The values below are calculated, not measured. They give the maximum shift of a host atom, outward shift of the neighbours and defect formation energy of 10 point defects in crystals that contain molybdenum, from PET-OMAD-S runs in UPET 0.3.1.

```
crystal   crystal structure                                      defect  max. shift of a host atom (Å)  mean outward shift of neighbours (Å)  defect formation energy (eV)
W2MoSi6                Fmmm          Si-on-W antisite, cell of 27 atoms                          0.072                                  0.04                         4.069
W3MoSi8                Pmmm   W vacancy (site 2 of 2), cell of 23 atoms                          0.044                                 -0.04                         3.518
V3Mo5                 Im-3m                 V vacancy, cell of 31 atoms                          0.023                                 -0.02                         3.405
Al5Mo                P6_322  Al vacancy (site 3 of 3), cell of 35 atoms                          0.109                                 -0.03                         1.612
Al10WMo                P312  Al vacancy (site 3 of 5), cell of 35 atoms                          0.108                                 -0.03                         1.571
Al5CuWMo             P4/mmm                Cu vacancy, cell of 31 atoms                          0.029                                 -0.02                         1.502
WMoSi4                 C2/m          W-on-Mo antisite, cell of 36 atoms                          0.004                                  0.00                         0.464
NbAl10Mo                R-3         Mo-on-Nb antisite, cell of 48 atoms                          0.024                                 -0.02                         0.073
WMo3                   R-3m          Mo-on-W antisite, cell of 32 atoms                          0.003                                  0.00                         0.006
MoSiC2                P-4m2         Si-on-Mo antisite, cell of 32 atoms                          0.137                                 -0.11                        -1.355
```

The table shows a trend. When the outward shift of the neighbours is larger, the maximum shift of a host atom is mostly smaller. Compare the Si-on-W antisite in W2MoSi6 and the V vacancy in V3Mo5: outward shift of the neighbours 0.04 Å and -0.02 Å, maximum shift of a host atom 0.072 Å and 0.023 Å. Here the crystal with the larger outward shift of the neighbours has the larger maximum shift of a host atom, against the trend.

The Si-on-W antisite in W2MoSi6 has the largest outward shift of the neighbours in the table, 0.04 Å. The Si-on-Mo antisite in MoSiC2 has the smallest, -0.11 Å. Group the crystals that contain tungsten. There are 6 of them, with a mean outward shift of the neighbours of -0.01 Å. The others average -0.04 Å. All defects here carry no charge. The energies assume that atoms are exchanged with the pure elements.